Crystals of space group I4/mmm: c-axis product of resistivity and mean free path and elastic constant C12

For 8 crystals of space group I4/mmm, we calculated the c-axis product of resistivity and mean free path and elastic constant C12 with PBEsol, running the unnamed code. Here is what came out.

```
crystal  c-axis product of resistivity and mean free path (×10⁻¹⁶ Ω m²)  C12 (GPa)
Ti2Ta3                                                              6.5     143.16
Ta2CuRh                                                             7.7     240.72
TaPd2                                                              13.9     259.32
Al3Mo2                                                             14.0     147.67
TiMo2                                                              14.4     106.80
NiCu2Ru                                                            15.0     198.44
NbRu2                                                              15.1     118.19
V3Cu2                                                              16.8     169.69
```

The elastic constant C12 ranges from 106.80 GPa for TiMo2 up to 259.32 GPa for TaPd2. As far as this table goes, the c-axis product of resistivity and mean free path and the elastic constant C12 look unrelated. The mean elastic constant C12 is 214.40 GPa among the 3 crystals that contain tantalum and 148.16 GPa among those that don't.